# Table of mean nearest-neighbour distance and band gap for crystals of space group R-3c

Below are the mean nearest-neighbour distance and band gap of 9 crystals of space group R-3c, all calculated with r2SCAN in the unnamed code.

\begin{tabular}{lrr}
\hline
crystal & mean nearest-neighbour distance (Å) & band gap (eV) \\
\hline
ScBO3 & 1.53 & 4.81 \\
AlGaO3 & 1.84 & 3.84 \\
Ni3C & 1.87 & 0.00 \\
Ag2Cl3 & 2.63 & 0.00 \\
LaAl7Au3 & 2.66 & 0.00 \\
CuAg2Sn3 & 2.73 & 0.00 \\
TiAl5 & 2.74 & 0.00 \\
Ag2Br3 & 2.77 & 0.00 \\
K2Br3 & 3.23 & 0.00 \\
\hline
\end{tabular}

The largest mean nearest-neighbour distance belongs to K2Br3 (3.23 Å), while ScBO3 has the smallest (1.53 Å). Where the band gap is larger, the mean nearest-neighbour distance tends to be smaller.